For 9 films with (001) faces, the table gives the band gap and electron affinity. The values come from calculations with LDA, carried out in SIESTA 5.4.2. A separate relaxation with r2SCAN supplied the crystal structures.

| crystal | crystal structure | film | band gap (eV) | electron affinity (eV) |
|---|---|---|---|---|
| In2O3(001) | C2/m | 19.8 Å | 0.61 | 6.131 |
| Al4GeO8(001) | C2/m | 15.1 Å | 2.00 | 4.917 |
| MgTe(001) | rock salt | 11.9 Å | 0.67 | 4.547 |
| TiO2(001) | rutile | 5.9 Å | 2.62 | 4.237 |
| KTcO4(001) | I4_1/a | 6.3 Å | 3.47 | 4.168 |
| Na3SbS4(001) | I-43m | 17.8 Å | 1.89 | 4.160 |
| Si3Sn(001) | Cmcm | 8.0 Å, H-capped | 1.11 | 3.656 |
| YNbO4(001) | P2/c | 5.3 Å | 3.98 | 3.413 |
| MgHf2O5(001) | Cmcm | 15.5 Å | 3.84 | 1.769 |

At 6.131 eV, the electron affinity of In2O3(001) is the largest in the table. At the other end stands MgHf2O5(001), with 1.769 eV. Where the electron affinity is larger, the band gap is usually smaller.

The tendency does not hold for TiO2(001) and Si3Sn(001). Although the electron affinity is larger for TiO2(001), at 4.237 eV compared with 3.656 eV, its band gap of 2.62 eV is larger than the 1.11 eV of Si3Sn(001). The electron affinity hardly separates KTcO4(001) (4.168 eV) from Na3SbS4(001) (4.160 eV). The band gap does, with 3.47 eV against 1.89 eV.